### Calculated values for crystals of space group R3m: Drude plasma energy and volume per atom

The table that follows gives calculated values of Drude plasma energy and volume per atom for 9 crystals of space group R3m. All calculations were run in VASP with PBEsol.

```
crystal  Drude plasma energy (eV)  volume per atom (Å³)
ZrAs                          1.8                 19.92
Zr3CN                         3.0                 14.73
Hf3CN                         3.1                 14.04
HfTiSiC                       4.7                 14.02
TiNbAsC                       2.8                 13.65
TaMoN                         4.8                 12.48
WMoC                          6.2                 12.21
TaNbCN                        7.1                 10.84
HfTiCN                        6.2                 10.74
```

The table shows a general tendency for the Drude plasma energy to decrease with increasing volume per atom, even if individual crystals depart from it. A comparison of Hf3CN with TiNbAsC runs the other way. With 14.04 Å³ against 13.65 Å³, the volume per atom of Hf3CN is larger, while its Drude plasma energy, 3.1 eV against 2.8 eV, is higher. The highest Drude plasma energy in the table, 7.1 eV, belongs to TaNbCN, whereas ZrAs has the lowest, 1.8 eV.